### Mean nearest-neighbour distance and density of states near the Fermi level of sheets that contain germanium: calculated values

Calculations were carried out with GPAW at the PBE+D3(BJ) level for 8 sheets that contain germanium. The mean nearest-neighbour distance and density of states near the Fermi level obtained are listed below.

```
crystal	form	mean nearest-neighbour distance (Å)	DOS within 0.2 eV of the Fermi level (states/eV per atom)
Ge2P2Te	parallel, P over P	2.38	0.263
GeSeS	3 layers	2.48	0.123
GePbSe2S2	single layer	2.52	0.275
GeSe2	3 layers	2.57	0.269
CrMoGe2Te6	2 layers	2.60	0.286
Al2GeI2	turned 180°, I over I	2.74	0.213
Tl2GePbTe2	turned 180°, Te over Te	2.81	0.096
Al2GePbI2	2 layers	2.83	0.340
```

Of all entries, Al2GePbI2 has the largest mean nearest-neighbour distance and Ge2P2Te the smallest, with 2.83 Å and 2.38 Å respectively. Within this table, the mean nearest-neighbour distance shows no recognisable trend with the density of states near the Fermi level.